# Crystals of space group R-3m that contain platinum and their calculated shear modulus and volume per atom

Calculations with EAM in LAMMPS give the shear modulus and volume per atom for the 7 crystals of space group R-3m that contain platinum in the table below. Unlike the other columns, the mean atomic mass needs no calculation of this kind, since the formula alone fixes it.

```
crystal,mean atomic mass (u),shear modulus (GPa),volume per atom (Å³)
FeNi6Pt,75.4,72.07,11.163
CoPt,127.0,67.27,12.910
Ni4Pt,86.0,67.25,11.629
Pd5Pt3,139.7,63.57,14.662
CoNiPt2,126.9,62.58,12.785
AgPt,151.5,55.24,15.311
Pt,195.1,32.77,15.069
```

Crystals with a higher mean atomic mass mostly have a lower shear modulus. CoPt and Ni4Pt go against the tendency. Although the mean atomic mass of CoPt is higher (127.0 u versus 86.0 u), its shear modulus is higher than that of Ni4Pt (67.27 GPa versus 67.25 GPa). The mean shear modulus is 67.30 GPa for the 3 crystals that contain nickel and 54.71 GPa for all the others.